Calculations with WC in FLEUR have given us the minimum direct gaps of 11 crystals that contain chlorine, which are set out in the table below. We took the crystal structures as relaxed earlier with LDA. The column for mean atomic mass is derived from the formulas alone and required no calculation.

```
crystal               minimum direct gap (eV)  mean atomic mass (u)
SrClF (half-Heusler)                      6.3                  47.4
Cs4BrCl3 (Pmmm)                           4.7                  89.7
YClO (P4/nmm)                             4.7                  46.8
K4BrCl3 (Pmmm)                            4.7                  42.8
Rb4BrCl3 (Pmmm)                           4.7                  66.0
Na4BrCl3 (Pmmm)                           3.6                  34.8
K3ICl2 (P-6m2)                            3.5                  52.5
Na3ICl2 (P-6m2)                           2.6                  44.5
AlCdS2Cl (P2/m)                           1.7                  47.8
ScCdS2Cl (P2/m)                           1.0                  51.4
InCdS2Cl (P2/m)                           0.8                  65.4
```

The minimum direct gap ranges from 0.8 eV for InCdS2Cl up to 6.3 eV for SrClF. No consistent trend links the mean atomic mass to the minimum direct gap across these crystals. Taking the mean minimum direct gap separately, we obtain 1.2 eV for the 3 crystals that contain sulfur and 4.3 eV for all others.